# Debye temperature, longitudinal speed of sound and shear modulus of crystals of four elements

What follows is a table of 10 crystals of four elements together with their Debye temperature, longitudinal speed of sound and shear modulus, each value calculated with MACE-MPA-0 in MACE.

```json
[
  {"crystal": "Zn4Te2SeS", "structure": "R3m", "elastic Debye temperature (K)": 228.26, "longitudinal speed of sound (km/s)": 3.85, "shear modulus (GPa)": 20.7},
  {"crystal": "TiNi2PdGe4", "structure": "Pm", "elastic Debye temperature (K)": 278.88, "longitudinal speed of sound (km/s)": 4.53, "shear modulus (GPa)": 32.5},
  {"crystal": "MgSn2PbO6", "structure": "R3", "elastic Debye temperature (K)": 361.33, "longitudinal speed of sound (km/s)": 4.93, "shear modulus (GPa)": 46.5},
  {"crystal": "LiTa2AgO6", "structure": "R3", "elastic Debye temperature (K)": 412.77, "longitudinal speed of sound (km/s)": 4.99, "shear modulus (GPa)": 64.8},
  {"crystal": "Sr2HfRuO6", "structure": "C2/m", "elastic Debye temperature (K)": 393.88, "longitudinal speed of sound (km/s)": 5.75, "shear modulus (GPa)": 53.4},
  {"crystal": "Cs2NbSbO6", "structure": "P4/mmm", "elastic Debye temperature (K)": 498.85, "longitudinal speed of sound (km/s)": 6.13, "shear modulus (GPa)": 89.9},
  {"crystal": "BaSc2ZrO6", "structure": "Pmc2_1", "elastic Debye temperature (K)": 498.17, "longitudinal speed of sound (km/s)": 6.71, "shear modulus (GPa)": 65.3},
  {"crystal": "Al6CoRh3Ru2", "structure": "Pmmm", "elastic Debye temperature (K)": 563.19, "longitudinal speed of sound (km/s)": 6.91, "shear modulus (GPa)": 124.5},
  {"crystal": "TaNb3SiC3", "structure": "P3m1", "elastic Debye temperature (K)": 542.71, "longitudinal speed of sound (km/s)": 7.01, "shear modulus (GPa)": 124.7},
  {"crystal": "Mg2SiSnN4", "structure": "Aem2", "elastic Debye temperature (K)": 576.62, "longitudinal speed of sound (km/s)": 7.35, "shear modulus (GPa)": 67.7}
]
```

The highest Debye temperature in this set belongs to Mg2SiSnN4 (576.62 K), and the lowest Debye temperature belongs to Zn4Te2SeS (228.26 K). Across the table, crystals with a higher Debye temperature mostly have a higher longitudinal speed of sound as well, although the link is not strict. A counterexample appears with LiTa2AgO6 and Sr2HfRuO6: with 412.77 K against 393.88 K, LiTa2AgO6 has the higher Debye temperature, and still its longitudinal speed of sound is lower, at 4.99 km/s compared with 5.75 km/s. The calculations say nothing about whether each of these crystals can be made, and a number of them exist only on paper.